Distance to the site's neighbours and density of states near the Fermi level of point defects in crystals that contain boron: calculated values

Calculations with PBEsol in VASP were made for 11 point defects in crystals that contain boron, and the distance to the site's neighbours and density of states near the Fermi level obtained from them are listed below.

```
crystal,crystal structure,defect,mean distance to neighbours (Å),DOS within 0.4 eV of the Fermi level (states/eV per atom)
CrB4,Pnnm,6.25% S,1.969,0.270
B7PN6,I-4m2,14.3% Ge,2.052,0.226
SrZrB4C4,P4/m,"Y-doped, cell of 40 atoms",2.648,0.129
KB6,Pm-3m,"Se-doped, cell of 28 atoms",2.063,0.113
FeCoB2,P2_1/m,25% Mn,2.126,0.686
Ni2B,I4/mcm,25% S,2.207,0.489
CoNi3B2,Fmm2,16.7% Fe,2.441,0.776
HfB2,P6/mmm,"Zr-doped, cell of 24 atoms",2.508,0.098
OsB2,Pmmn,"Mn-doped, cell of 24 atoms",2.136,0.230
B3PN2,P3m1,"Ge-doped, cell of 24 atoms",1.951,0.088
Ru7B3,P6_3mc,8.33% C,2.103,0.852
```

Across these crystals, the distance to the site's neighbours did not follow the density of states near the Fermi level in any recognisable way. The values of the density of states near the Fermi level spanned the range between Ge-doped B3PN2, with 0.088 states/eV per atom, and Ru7B3 with 8.33% C, with 0.852 states/eV per atom.